## Density of states near the Fermi level, degree of spin polarisation near the Fermi level, net spin moment per atom and Fermi velocity of crystals that contain manganese

Recorded below are the density of states near the Fermi level, degree of spin polarisation near the Fermi level, net spin moment per atom and Fermi velocity of 18 crystals that contain manganese. Every value was calculated with PW91 using FLEUR MaX-R8.1. Before these calculations, all structures were relaxed with PBEsol.

```
crystal   structure  DOS within 0.2 eV of the Fermi level (states/eV per atom)  degree of spin polarisation (%)  net moment per atom (μB)  mean Fermi velocity (×10⁵ m/s)
MnCo2Si     Heusler                                                      0.300                              100                     1.250                            5.19
MnCo2Ge     Heusler                                                      0.314                               98                     1.250                            5.15
MnRu2Ge     Heusler                                                      0.615                               94                     0.759                            2.98
Mn2ZnAl      P4/mmm                                                      0.687                               46                     1.252                            3.78
MnNi3        P4/mmm                                                      1.267                               40                     0.768                            1.90
MnAg3          Cmmm                                                      0.470                               39                     1.011                            5.34
MnMo           Cmmm                                                      0.986                               38                     0.658                            4.33
Mn2TeSe       P-4m2                                                      0.513                               37                     2.418                            2.24
MnAu3          Cmmm                                                      0.435                               29                     1.064                            5.87
MnNi2Sn     Heusler                                                      0.650                               29                     0.989                            4.46
MnAlAgPt      F-43m                                                      0.455                               28                     0.976                            6.34
MnNi2Ge     Heusler                                                      0.670                               26                     0.955                            4.06
MnCo3        P4/mmm                                                      1.242                               26                     1.999                            2.02
MnFe2Co        Immm                                                      0.946                               25                     1.933                            3.00
MnAgPtPb      F-43m                                                      0.426                               24                     1.075                            5.97
NbMnAs2       P-3m1                                                      0.613                               23                     0.537                            3.00
MnPd2Ge     Heusler                                                      0.492                               11                     1.012                            5.67
MnAgPtGe      F-43m                                                      0.361                                2                     1.024                            5.73
```

The Fermi velocity ranges from 1.90 ×10⁵ m/s for MnNi3 to 6.34 ×10⁵ m/s for MnAlAgPt. The density of states near the Fermi level and the Fermi velocity broadly run against each other: crystals whose density of states near the Fermi level is higher mostly have a lower Fermi velocity. A departure from this is found for MnMo and Mn2TeSe. Although the density of states near the Fermi level of MnMo is higher (0.986 states/eV per atom versus 0.513 states/eV per atom), its Fermi velocity is higher (4.33 ×10⁵ m/s versus 2.24 ×10⁵ m/s). For the 3 crystals that contain platinum, the mean Fermi velocity comes to 6.01 ×10⁵ m/s. The remaining crystals average 3.93 ×10⁵ m/s. Calculations such as these leave open whether all of the crystals can be produced. Some exist only on paper.